# Calculated effective hole mass, elastic constant C44, static permittivity and transverse speed of sound of crystals of three elements

Listed below are the effective hole mass, elastic constant C44, static permittivity and transverse speed of sound of 12 crystals of three elements, as calculated in VASP with PBEsol.

```
crystal   structure  hole mass (mₑ)  C44 (GPa)  static relative permittivity  transverse speed of sound (km/s)
NaO3F         P2_13             5.1         14                             6                               2.0
HfSiO4     I4_1/amd             2.3        112                            12                               4.0
LaOF           R-3m             2.2         56                            14                               2.9
WPbO4        I4_1/a             1.4         23                            22                               1.7
K3IBr2        P-6m2             1.2          8                             6                               1.5
TaCu3S4       P-43m             0.8         20                             7                               2.3
MgAl2Se4     spinel             0.6         44                            12                               2.5
ScBS3          R-3c             0.5         35                            18                               3.5
LiGaSe2       I-42d             0.4         26                             9                               2.0
SrMgTe2        R-3m             0.3         27                            15                               2.2
RbLuTe2        R-3m             0.3         21                            13                               1.8
Al4GaAs5        I-4             0.2         52                            12                               3.2
```

The highest elastic constant C44 in the table belongs to HfSiO4, at 112 GPa, while the lowest is that of K3IBr2, at 8 GPa. A tendency can be observed for the transverse speed of sound to be higher in crystals whose elastic constant C44 is higher, though not without exceptions. WPbO4 departs from this tendency: its elastic constant C44 is higher than that of NaO3F (23 GPa against 14 GPa), yet its transverse speed of sound is lower (1.7 km/s against 2.0 km/s).